For 6 films with (11-20) faces we computed the band gap, ionisation energy and surface energy at the PBE level in SIESTA 5.4.2. The results are given in the following table.

| crystal | crystal structure | film | band gap (eV) | ionisation energy (eV) | surface energy (J/m²) |
|---|---|---|---|---|---|
| AlWN2(11-20) | P3m1 | 6.0 Å | 0.3 | 3.72 | 1.4 |
| In2CS(11-20) | R3m | 5.8 Å | 0.4 | 4.56 | 0.8 |
| ScCuTe2(11-20) | P3m1 | 8.5 Å | 1.0 | 4.88 | 0.4 |
| ZnSiN2(11-20) | R3m | 6.2 Å | 1.5 | 5.50 | 1.2 |
| MgZnO2(11-20) | R3m | 8.2 Å | 2.0 | 5.39 | 1.3 |
| Al2O3(11-20) | R3m | 7.6 Å | 3.1 | 6.72 | 1.7 |

Broadly speaking, the crystals whose band gap is larger are also the ones whose ionisation energy is higher. The trend does not hold for MgZnO2(11-20) and ZnSiN2(11-20). The band gap is 2.0 eV for MgZnO2(11-20) and 1.5 eV for ZnSiN2(11-20), while the ionisation energy is 5.39 eV for MgZnO2(11-20), which is lower than the 5.50 eV of ZnSiN2(11-20). For the band gap, the range runs from 0.3 eV for AlWN2(11-20) up to 3.1 eV for Al2O3(11-20).